The table gives density and volume per atom for 8 crystals of two elements, calculated with PET-MAD-S 1.6 in UPET. Mean atomic mass needs no calculation and is derived from the formula.

| crystal | structure | density (g/cm³) | mean atomic mass (u) | volume per atom (Å³) |
|---|---|---|---|---|
| TaAg3 | Cu3Au type | 12.2 | 126.14 | 17.2 |
| Nb2W | Fmmm | 11.8 | 123.22 | 17.4 |
| HfIn | Pnma | 11.1 | 146.66 | 21.9 |
| Ag3Pd | Pnnm | 10.7 | 107.51 | 16.7 |
| Ta2O5 | Pbam | 5.9 | 63.13 | 17.7 |
| BaF2 | Pnma | 5.4 | 58.44 | 17.9 |
| SnO2 | P3_221 | 5.0 | 50.24 | 16.8 |
| AgCl | zinc blende | 4.4 | 71.66 | 26.9 |

Crystals with a higher density mostly have a higher mean atomic mass as well. BaF2 and AgCl go against this tendency. The density of BaF2 is 5.4 g/cm³ and that of AgCl is 4.4 g/cm³, but the mean atomic mass of BaF2, 58.44 u, is lower than that of AgCl, 71.66 u. The volume per atom of AgCl, 26.9 Å³, exceeds that of BaF2, 17.9 Å³, enough to make AgCl the less dense of the two although its atoms are heavier. At the ends of the density range stand AgCl, with 4.4 g/cm³, and TaAg3, with 12.2 g/cm³.